**Crystals that contain arsenic: mean nearest-neighbour distance and formation energy**

The table lists the mean nearest-neighbour distance and formation energy of 8 crystals that contain arsenic, all calculated with LDA in CP2K 2026.2.

| crystal | structure | mean nearest-neighbour distance (Å) | formation energy (eV/atom) |
|---|---|---|---|
| CrAsO4 | Cmcm | 1.74 | −1.6493 |
| Al2Ga2AsN3 | Pm | 1.96 | −0.7572 |
| Al3AsPN | P3m1 | 2.13 | −0.6149 |
| Al2Ga3As3N2 | R3m | 2.14 | −0.4410 |
| BSbAs2 | P-3m1 | 2.29 | 0.2749 |
| Al8Sb3As4N | P3m1 | 2.39 | −0.3024 |
| AlInBiAs | R3m | 2.55 | −0.1289 |
| In6SbAsP4 | C222 | 2.57 | −0.1766 |

Crystals with a higher formation energy tend to have a larger mean nearest-neighbour distance as well, though not in every case. Take BSbAs2 and In6SbAsP4: the formation energy is higher for BSbAs2 (0.2749 eV/atom against −0.1766 eV/atom), but the mean nearest-neighbour distance is smaller (2.29 Å against 2.57 Å). BSbAs2 has the highest formation energy in the table, 0.2749 eV/atom, while CrAsO4 has the lowest, −1.6493 eV/atom. The mean formation energy is −0.0680 eV/atom for the 3 crystals that contain antimony and −0.7183 eV/atom for all the others.

Whether all of these crystals can be made is not something these calculations show. Some exist only on paper so far.